# Crystals that contain silicon: band gaps

VASP 6.6.1 calculations with HSE06 give the band gaps listed here for 10 crystals that contain silicon. Before these calculations, each structure was relaxed with rev-vdW-DF2. The mean atomic mass follows directly from the composition and was not calculated.

```json
[
  {"crystal": "SiC (P6_3mc)", "band gap (eV)": 2.97, "mean atomic mass (u)": 20},
  {"crystal": "MgSi2GeO6 (R3)", "band gap (eV)": 4.16, "mean atomic mass (u)": 25},
  {"crystal": "CdSiCl6 (R3)", "band gap (eV)": 4.98, "mean atomic mass (u)": 44},
  {"crystal": "SiGe2C (P-6m2)", "band gap (eV)": 0.00, "mean atomic mass (u)": 46},
  {"crystal": "SiSe2 (CdI2 type)", "band gap (eV)": 1.00, "mean atomic mass (u)": 62},
  {"crystal": "SiSe2 (P6_3/mmc)", "band gap (eV)": 0.00, "mean atomic mass (u)": 62},
  {"crystal": "SiSe2 (Ibam)", "band gap (eV)": 2.44, "mean atomic mass (u)": 62},
  {"crystal": "Si4Sb3Br3 (P2_1/m)", "band gap (eV)": 0.00, "mean atomic mass (u)": 72},
  {"crystal": "SiPbP2 (R3m)", "band gap (eV)": 0.80, "mean atomic mass (u)": 74},
  {"crystal": "SiBiI (P3m1)", "band gap (eV)": 0.00, "mean atomic mass (u)": 121}
]
```

Crystals with a higher mean atomic mass mostly have a smaller band gap. An exception: SiPbP2 has a higher mean atomic mass than SiGe2C (74 u against 46 u), while its band gap is larger (0.80 eV against 0.00 eV).